### The mean nearest-neighbour distance, surface energy, ionisation energy and band gap of some films that contain germanium

The table lists the mean nearest-neighbour distance, surface energy, ionisation energy and band gap of 14 films that contain germanium. All values were calculated with PBE in GPAW.

| crystal | crystal structure | film | mean nearest-neighbour distance (Å) | surface energy (J/m²) | ionisation energy (eV) | band gap (eV) |
|---|---|---|---|---|---|---|
| K2Ge2CS(11-20) | P3m1 | 7.0 Å | 2.44 | −0.3 | 1.675 | 0.39 |
| Ba6SiGeI4(010) | Fdd2 | 10.7 Å | 3.32 | 0.2 | 2.629 | 0.40 |
| Mg2Ge(111) | antifluorite | 14.8 Å | 2.75 | 0.6 | 3.265 | 0.42 |
| GeSn2Te2Se(11-20) | P3m1 | 8.7 Å | 2.80 | 0.2 | 4.712 | 0.72 |
| Ge3TeSeS(010) | Cm | 10.0 Å | 2.54 | 0.2 | 4.980 | 0.73 |
| Ge5Te4S(010) | Cm | 4.2 Å | 2.69 | 0.2 | 4.744 | 0.77 |
| GeSe2(110) | I-42d | 8.6 Å | 2.32 | 0.4 | 6.109 | 1.49 |
| ZnGeO3(11-20) | R-3 | 5.0 Å | 1.88 | 0.9 | 7.059 | 1.92 |
| CsGeBr3(11-20) | R3m | 12.0 Å | 2.80 | 0.0 | 5.708 | 2.24 |
| SiGeO4(001) | P2/c | 9.3 Å | 1.74 | 1.2 | 7.437 | 3.13 |
| GeSe2O6(010) | P2_1/c | 7.0 Å | 1.75 | 0.5 | 7.450 | 3.27 |
| GeO2(0001) | P3_121 | 11.6 Å | 1.77 | 0.4 | 8.301 | 3.32 |
| ZrGeO4(010) | P2_1/m | 5.6 Å | 1.84 | 1.0 | 6.947 | 3.38 |
| CsGeBr2Cl(010) | Cm | 4.0 Å | 2.69 | 0.1 | 5.939 | 3.40 |

The largest band gap belongs to CsGeBr2Cl(010), with 3.40 eV. The smallest band gap belongs to K2Ge2CS(11-20), with 0.39 eV. In most cases, a larger band gap goes with a higher ionisation energy. There may be exceptions.

An exception is CsGeBr2Cl(010). Its band gap is larger than that of SiGeO4(001), at 3.40 eV against 3.13 eV. Its ionisation energy is lower, though, at 5.939 eV against 7.437 eV. The mean band gap is 3.00 eV for the 5 crystals that contain oxygen. It is 1.17 eV for the other crystals.